Mean nearest-neighbour distance and surface energy of films that contain nickel

Calculations with PW91 in SIESTA give the mean nearest-neighbour distance and surface energy of the 10 films that contain nickel shown in the table.

\begin{tabular}{lrrrr}
\hline
crystal & crystal structure & film & mean nearest-neighbour distance (Å) & surface energy (J/m²) \\
\hline
Li2NiAuO4(100) & I-4m2 & 8.6 Å & 1.9892 & 0.313 \\
NiSi(001) & P2\_13 & 4.5 Å & 2.3076 & 1.078 \\
NiIrGe2(010) & P2\_1/m & 5.4 Å & 2.4177 & 1.638 \\
Al3Ni2(0001) & P-3m1 & 9.8 Å & 2.4389 & 1.757 \\
NiCu2(001) & I4/mmm & 21.1 Å & 2.5025 & 1.840 \\
ZrNi(001) & Cmcm & 8.1 Å & 2.5701 & 2.093 \\
Ni2CuIr(110) & Pmmm & 6.3 Å & 2.5218 & 2.243 \\
Co2NiIr(110) & Pmmm & 6.3 Å & 2.4876 & 2.342 \\
Ni3Mo(100) & Pmmn & 6.4 Å & 2.4917 & 2.441 \\
NiW(110) & P4/mmm & 11.3 Å & 2.5798 & 2.915 \\
\hline
\end{tabular}

- In general, the higher the surface energy, the larger the mean nearest-neighbour distance, although the trend is not strict.
- Compare Ni3Mo(100) and ZrNi(001): the surface energy is 2.441 J/m² for Ni3Mo(100) and 2.093 J/m² for ZrNi(001), so Ni3Mo(100) has the higher surface energy. Its mean nearest-neighbour distance, however, is smaller: 2.4917 Å against 2.5701 Å.
- Of all entries, NiW(110) has the highest surface energy (2.915 J/m²) and Li2NiAuO4(100) the lowest (0.313 J/m²).